## The lattice parameter a and density of crystals of the ReO3 type

For 9 crystals of the ReO3 type, we calculated the lattice parameter a and density with PBE, using VASP. The results are collected in the table below. Unlike the calculated values, the mean atomic mass comes from the formula rather than from the calculations.

```
crystal  a (Å)  mean atomic mass (u)  density (g/cm³)
RhH3     3.331                    26             4.76
SnF3     4.298                    44             3.67
FeSi3    4.307                    35             2.91
MoS3     4.705                    48             3.06
Hf3Cu    4.907                   150             8.42
Al3W     4.960                    66             3.60
LiSb3    5.009                    93             4.92
Hf3Te    5.299                   166             7.40
In3As    5.723                   105             3.72
```

The lattice parameter a and the mean atomic mass largely go together in this set: a larger lattice parameter a usually comes with a higher mean atomic mass. One exception is given by LiSb3 and Hf3Cu: the lattice parameter a is larger for LiSb3 (5.009 Å) than for Hf3Cu (4.907 Å), while the mean atomic mass is lower for LiSb3 (93 u) than for Hf3Cu (150 u). The lattice parameter a is largest for In3As (5.723 Å) and smallest for RhH3 (3.331 Å). Hf3Cu (4.907 Å) and Al3W (4.960 Å) match closely in lattice parameter a. Their mean atomic mass, however, is 150 u and 66 u, respectively.